The table below lists the electron affinity, minimum direct gap and ionisation energy of 6 films with (100) faces that contain phosphorus, all of which I calculated with SCAN in VASP. For the geometry of each crystal I used structures relaxed earlier with r2SCAN.

```
crystal,crystal structure,film,electron affinity (eV),minimum direct gap (eV),ionisation energy (eV)
In3SbAsP(100),Imm2,8.9 Å,4.04,0.79,4.8
Ag3PSe4(100),Pmn2_1,15.7 Å,4.33,1.29,5.5
Al5As3P2(100),I-4m2,7.9 Å,4.22,1.97,5.7
B3P2N(100),Imm2,7.5 Å,4.64,1.50,5.8
Al5AsP4(100),Imm2,7.8 Å,4.22,1.79,6.0
Al2BAsP2(100),Imm2,3.7 Å,3.84,2.25,6.0
```

Of all the crystals in the table, Al2BAsP2(100) has the largest minimum direct gap (2.25 eV) and In3SbAsP(100) the smallest (0.79 eV). In general I found that a higher ionisation energy goes together with a larger minimum direct gap, but not in every case. I noticed at least one case that does not fit. With 5.8 eV, the ionisation energy of B3P2N(100) is higher than the 5.7 eV of Al5As3P2(100), but the minimum direct gap of B3P2N(100) is smaller, at 1.50 eV against 1.97 eV. If I only take the 3 crystals that contain aluminium, the mean minimum direct gap is 2.00 eV. The other crystals give a mean of 1.19 eV.